Table of effective electron mass, onset of strong absorption, band gap and effective hole mass for crystals that contain oxygen

For 16 crystals that contain oxygen we computed the effective electron mass, onset of strong absorption, band gap and effective hole mass at the PBEsol level in VASP. The results are given in the following table.

```
crystal              electron mass (mₑ)  onset of absorption above 10 per μm (eV)  band gap (eV)  hole mass (mₑ)
Ta2MoO8 (Cmm2)                    0.643                                     2.470          1.264             2.4
Ca2GeO4 (I4/mmm)                  0.432                                     4.734          3.221             1.2
TaNbIn2O8 (P2)                    1.137                                     3.864          3.353             2.0
TaAlSn2O6 (Fm-3m)                 0.234                                     3.003          1.775             0.4
LaScAl2O6 (P-3m1)                 0.412                                     4.197          3.537             1.7
Li2TaBiO6 (R3)                    0.758                                     2.216          1.606             2.1
SiPb6O8 (F-43m)                   0.434                                     2.975          2.105             2.1
MgZnGa2In2O8 (Pm)                 0.217                                     3.402          1.529             1.8
ZnGeO3 (R3c)                      0.222                                     3.566          1.661             2.4
Be4SO3 (Imma)                     0.545                                     6.126          3.849             0.8
LaLuAl2O6 (P-3m1)                 0.382                                     4.628          3.228             1.9
Ta2PbBi2O9 (I4/mmm)               0.443                                     3.468          1.916             0.8
SrBi2O6 (P-31m)                   0.373                                     2.461          1.257             3.7
Mg4ZnHgO6 (P-3m1)                 0.394                                     2.195          1.171             1.2
MgO (rock salt)                   0.343                                     5.399          4.650             0.8
ScTaSn2O6 (Fm-3m)                 0.242                                     2.988          1.775             0.4
```

For the onset of strong absorption, the range runs from 2.195 eV for Mg4ZnHgO6 up to 6.126 eV for Be4SO3. Broadly speaking, the crystals whose onset of strong absorption is higher are also the ones whose band gap is larger. For ZnGeO3 against SiPb6O8 it works the other way: the higher onset of strong absorption belongs to ZnGeO3 (3.566 eV against 2.975 eV), but the band gap of ZnGeO3 is smaller (1.661 eV against 2.105 eV). The 3 crystals that contain bismuth have a mean onset of strong absorption of 2.715 eV, compared with 3.811 eV for the others. Whether all of these crystals can be made is not something these calculations show, and a few exist only on paper.